# Silicon-doped crystals that contain germanium: gap between filled and empty levels and change in volume per atom

The table below lists the gap between filled and empty levels and change in volume per atom of 8 silicon-doped crystals that contain germanium, calculated with r2SCAN in the unnamed plane-wave code.

| crystal | crystal structure | defect | gap between filled and empty levels (eV) | change in volume (%) |
|---|---|---|---|---|
| ZnGeAs2 | I-42d | Si-doped, cell of 32 atoms | 0.00 | -0.37 |
| ZnGeP2 | I-42d | Si-doped, cell of 32 atoms | 0.00 | 0.43 |
| Zn2GeSnAs4 | I-4 | Si-doped, cell of 40 atoms | 0.58 | -1.65 |
| Al6Ge5 | R-3c | Si-doped, cell of 44 atoms | 0.00 | -0.12 |
| MgGeP2 | Pna2_1 | Si-doped, cell of 32 atoms | 1.71 | -0.68 |
| BeCdGe2As4 | I-4 | Si-doped, cell of 40 atoms | 0.75 | -0.47 |
| MgGa2GeN4 | I-4 | Si-doped, cell of 40 atoms | 0.00 | -0.02 |
| Ge | P6_3/mmc | Si-doped, cell of 32 atoms | 0.29 | -0.44 |

On the whole, the change in volume per atom runs against the gap between filled and empty levels, with a larger gap between filled and empty levels usually accompanied by a smaller change in volume per atom. For Si-doped MgGeP2 and Si-doped Zn2GeSnAs4, the tendency is reversed. Although Si-doped MgGeP2 has the larger gap between filled and empty levels (1.71 eV against 0.58 eV), its change in volume per atom of -0.68 % is larger than that of Si-doped Zn2GeSnAs4, -1.65 %.